## Maximum atomic spin moments for a set of crystals of space group C2/c

Calculations with r2SCAN in VASP 6.6.1 were carried out for 10 crystals of space group C2/c, and the resulting maximum atomic spin moments are tabulated below. The crystal structures had been relaxed with PBE+U before these calculations were made. The column of mean atomic masses was derived from the formulas, not from the calculations.

| crystal | mean atomic mass (u) | max. spin moment of an atom (μB) |
|---|---|---|
| K3Mn2O2F7 | 28.0 | 2.58 |
| CoSeO4F | 31.6 | 3.09 |
| Ca3MnGe2O8 | 32.0 | 4.55 |
| NaV2InO6 | 33.6 | 0.00 |
| Sr3V2IrO9 | 46.7 | 0.79 |
| MnPbF5 | 51.0 | 3.75 |
| Zn2CoW2O8 | 52.7 | 2.60 |
| Ba3MgCrO6 | 53.1 | 2.02 |
| CrHg2O3 | 83.5 | 2.78 |
| TiCrTl4O6 | 84.4 | 2.90 |

When the maximum atomic spin moment is compared with the mean atomic mass, no consistent pattern is found for these crystals.